Zirconium-doped crystals that contain carbon: substitution energy, change in volume per atom and distance to the site's neighbours

We calculate the substitution energy, change in volume per atom and distance to the site's neighbours of 12 zirconium-doped crystals that contain carbon with PBEsol, running the unnamed code, and collect the results in this table.

| crystal | crystal structure | defect | substitution energy (eV) | change in volume (%) | mean distance to neighbours (Å) |
|---|---|---|---|---|---|
| TaC | rock salt | Zr-doped, cell of 54 atoms | −0.70 | 0.502 | 2.27 |
| NbWCN | Pmm2 | Zr-doped, −4.5% biaxial strain in the (010) plane, cell of 32 atoms | −0.51 | 1.077 | 2.21 |
| CaB3C3 | R3m | Zr-doped, cell of 28 atoms | −0.50 | −3.540 | 2.58 |
| Ta2Nb2C3 | R3m | Zr-doped, cell of 28 atoms | −0.16 | 1.011 | 2.22 |
| Hf8CN4 | R-3m | Zr-doped, cell of 52 atoms | −0.11 | 0.135 | 2.26 |
| Hf3Ti3C2N4 | Cm | Zr-doped, cell of 36 atoms | −0.05 | 1.289 | 2.24 |
| Hf2CN | P-3m1 | Zr-doped, cell of 36 atoms | 0.02 | 0.192 | 2.30 |
| HfTa4C5 | R-3m | Zr-doped, cell of 40 atoms | 0.14 | 0.193 | 2.29 |
| HfNbC2 | P4/mmm | Zr-doped, cell of 32 atoms | 0.18 | 0.256 | 2.28 |
| TiNbCN | R3m | Zr-doped, cell of 28 atoms | 0.24 | 1.956 | 2.22 |
| Ti3AlC | Pm-3m | Zr-doped, cell of 40 atoms | 0.43 | 1.199 | 2.18 |
| TiSiC2 | R3m | Zr-doped, −1% biaxial strain in the (0001) plane, cell of 64 atoms | 0.55 | 0.476 | 2.12 |

Zr-doped TiSiC2 shows the smallest distance to the site's neighbours (2.12 Å), while Zr-doped CaB3C3 shows the largest (2.58 Å). As a rule, though not without exceptions, the distance to the site's neighbours is smaller where the change in volume per atom is larger.

Zr-doped Hf3Ti3C2N4 breaks the pattern relative to Zr-doped TiSiC2. Its change in volume per atom is larger (1.289 % against 0.476 %), while its distance to the site's neighbours is larger (2.24 Å against 2.12 Å). Averaged over the 4 crystals that contain titanium, the distance to the site's neighbours comes to 2.19 Å. The other crystals give a mean of 2.30 Å.